# Point defects in crystals that contain nitrogen: density of states near the Fermi level, distance to the site's neighbours and change in volume per atom

The table below lists density of states near the Fermi level, distance to the site's neighbours and change in volume per atom for 7 point defects in crystals that contain nitrogen. These are calculated values, obtained with WC using SIESTA.

<table>
<tr><th>crystal</th><th>crystal structure</th><th>defect</th><th>DOS within 0.4 eV of the Fermi level (states/eV per atom)</th><th>mean distance to neighbours (Å)</th><th>change in volume (%)</th></tr>
<tr><td>InBSbN</td><td>P3m1</td><td>25% Si, −1.2% biaxial strain in the (0001) plane</td><td>0.18</td><td>1.958</td><td>4.13</td></tr>
<tr><td>W4MoN5</td><td>Amm2</td><td>12.5% Zr</td><td>0.47</td><td>2.229</td><td>1.50</td></tr>
<tr><td>GaIn3AsN3</td><td>Pm</td><td>16.7% Cd</td><td>0.10</td><td>2.218</td><td>-1.37</td></tr>
<tr><td>TaV2N3</td><td>P-6m2</td><td>16.7% O</td><td>0.29</td><td>2.121</td><td>0.67</td></tr>
<tr><td>Ta4NbN5</td><td>P-6m2</td><td>20% C</td><td>0.27</td><td>2.217</td><td>1.06</td></tr>
<tr><td>HfTi4N5</td><td>R-3m</td><td>20% O</td><td>0.43</td><td>2.240</td><td>0.35</td></tr>
<tr><td>Ga2PN</td><td>P3m1</td><td>5.56% Si</td><td>0.06</td><td>1.795</td><td>-0.10</td></tr>
</table>

The distance to the site's neighbours is largest for HfTi4N5 with 20% O, with 2.240 Å, and smallest for Ga2PN with 5.56% Si, with 1.795 Å. On the whole, the density of states near the Fermi level rises along with the distance to the site's neighbours: where the distance to the site's neighbours is larger, the density of states near the Fermi level is usually higher too. GaIn3AsN3 with 16.7% Cd goes against this. Its distance to the site's neighbours is larger than that of TaV2N3 with 16.7% O (2.218 Å against 2.121 Å), yet its density of states near the Fermi level is lower (0.10 states/eV per atom against 0.29 states/eV per atom). A similar distance to the site's neighbours does not mean a similar density of states near the Fermi level. W4MoN5 with 12.5% Zr has 2.229 Å and GaIn3AsN3 with 16.7% Cd has 2.218 Å, yet the densities of states near the Fermi level are 0.47 states/eV per atom and 0.10 states/eV per atom.